**Table of bulk modulus, shear modulus and mean nearest-neighbour distance for crystals that contain germanium**

The table lists the bulk modulus, shear modulus and mean nearest-neighbour distance of 7 crystals that contain germanium. All values were calculated with PBE in GPAW 26.7.0.

| crystal | bulk modulus (GPa) | shear modulus (GPa) | mean nearest-neighbour distance (Å) |
|---|---|---|---|
| GePb3 (P-4m2) | 30 | 9.58 | 2.872 |
| Ge7Pb (Pmm2) | 52 | 34.11 | 2.534 |
| Si3Ge2Sn (Imm2) | 68 | 46.50 | 2.462 |
| SiGe (R-3m) | 75 | 54.65 | 2.420 |
| Si2Ge (I4_1/amd) | 80 | 57.65 | 2.395 |
| Ge4SnC (P3m1) | 62 | 33.37 | 2.305 |
| SiGe3C4 (P-43m) | 186 | 154.12 | 1.944 |

In most cases, the crystal with the larger mean nearest-neighbour distance has the lower bulk modulus. SiGe and Ge4SnC form an exception. SiGe has the larger mean nearest-neighbour distance of the two, with 2.420 Å against 2.305 Å. Its bulk modulus, however, is higher, with 75 GPa against 62 GPa. No crystal in the table has a mean nearest-neighbour distance above that of GePb3, which is 2.872 Å. None has a mean nearest-neighbour distance below that of SiGe3C4, which is 1.944 Å.